Below are 12 crystals that contain phosphorus. Their elastic constant C44, volume per atom and Poisson's ratio come from PBEsol+D3 calculations run in SIESTA 5.4.2.

```
crystal       structure  C44 (GPa)  volume per atom (Å³)  Poisson's ratio
AlInBiP            P3m1      18.25                 28.36            0.309
AlInSbP            P3m1      21.46                 27.09            0.297
AlTlAsP             R3m      26.04                 24.74            0.295
Al3SbAsP           P3m1      31.49                 24.02            0.275
P2Te2Se            R-3m      29.98                 23.54            0.233
Sr2Au2AsP         P-6m2      32.54                 22.85            0.245
AgBiPCl             R3m      17.08                 22.42            0.378
GaP         zinc blende      63.49                 20.20            0.248
LiZnP      half-Heusler      60.57                 14.96            0.197
MgBe2P2           P-3m1      43.72                 13.78            0.244
SiBPN4               R3      28.98                 11.90            0.328
BP          zinc blende     184.23                 11.68            0.131
```

The elastic constant C44 and the volume per atom tend to run against each other. A higher elastic constant C44 usually comes with a smaller volume per atom. Compare AlTlAsP and AgBiPCl: the elastic constant C44 is 26.04 GPa for AlTlAsP and 17.08 GPa for AgBiPCl, while the volume per atom is 24.74 Å³ and 22.42 Å³. So here the higher elastic constant C44 goes with the larger volume per atom. Taking only the 4 crystals that contain aluminium, the mean volume per atom comes to 26.05 Å³, against 17.67 Å³ for the remaining ones. The largest volume per atom in the set belongs to AlInBiP at 28.36 Å³, the smallest to BP at 11.68 Å³.